**Crystals that contain carbon: density and mean nearest-neighbour distance**

The density and mean nearest-neighbour distance of 12 crystals that contain carbon are shown below. They were computed with GPAW at the revPBE level.

| crystal | density (g/cm³) | mean nearest-neighbour distance (Å) |
|---|---|---|
| SiC (wurtzite) | 3.12 | 1.90 |
| SiC (NiAs type) | 3.85 | 2.05 |
| Ge2C (P3m1) | 5.49 | 2.09 |
| TiC (P6_3/mmc) | 4.04 | 2.10 |
| NbC (P6_3/mmc) | 6.55 | 2.14 |
| HfC (P6_3mc) | 9.82 | 2.18 |
| Si6SnC (R3m) | 3.20 | 2.19 |
| HfWC (P3m1) | 14.45 | 2.20 |
| SnC (wurtzite) | 6.54 | 2.21 |
| WSiC (I4mm) | 9.95 | 2.24 |
| NbC (rock salt) | 7.69 | 2.25 |
| Zr4CN3 (Pm-3m) | 7.01 | 2.32 |

HfWC has the highest density in the table (14.45 g/cm³). The lowest belongs to SiC (wurtzite) (3.12 g/cm³). Crystals with a larger mean nearest-neighbour distance mostly have a higher density as well. Compare Zr4CN3 and HfWC. The mean nearest-neighbour distance is 2.32 Å for Zr4CN3 and 2.20 Å for HfWC. The density is 7.01 g/cm³ for Zr4CN3 and 14.45 g/cm³ for HfWC. So Zr4CN3 has the larger mean nearest-neighbour distance but the lower density. A similar mean nearest-neighbour distance does not mean a similar density. Si6SnC and HfWC have a mean nearest-neighbour distance of 2.19 Å and 2.20 Å, but a density of 3.20 g/cm³ and 14.45 g/cm³.